Table of elastic constant C11 and minimum optical phonon frequency for crystals that contain fluorine

Calculated with LDA in VASP 6.6.1, the elastic constant C11 and minimum optical phonon frequency of 8 crystals that contain fluorine are set out below.

```
crystal         structure  C11 (GPa)  min. optical phonon at Γ (cm⁻¹)
NaAsF4               R-3m      129.2                          -178.31
BaLiTeF            P4/nmm       86.4                            73.27
KZnF3    cubic perovskite      166.9                           128.90
LiBiF4               R-3m      123.6                          -214.43
NaPF4                R-3m      106.7                          -319.27
NaBiF4               R-3m      128.2                            87.42
NaSbF4               R-3m      126.7                           -85.69
HgF2             fluorite      171.5                           214.32
```

The values of minimum optical phonon frequency span the interval between NaPF4, with -319.27 cm⁻¹, and HgF2, with 214.32 cm⁻¹. The elastic constants C11 and minimum optical phonon frequencies broadly rise together: crystals with a higher elastic constant C11 mostly show a higher minimum optical phonon frequency.

One departure from the tendency involves NaAsF4 and BaLiTeF. Although NaAsF4 has the higher elastic constant C11 of the two, at 129.2 GPa against 86.4 GPa, its minimum optical phonon frequency of -178.31 cm⁻¹ is lower than the 73.27 cm⁻¹ of BaLiTeF. The series NaPF4 -319.27 cm⁻¹, NaAsF4 -178.31 cm⁻¹, NaSbF4 -85.69 cm⁻¹, NaBiF4 87.42 cm⁻¹, in which one element moves down its group, shows a minimum optical phonon frequency that rises at every step. Imaginary phonon frequencies are recorded in the table as negative numbers. Any such value means that the structure is not stable in this form.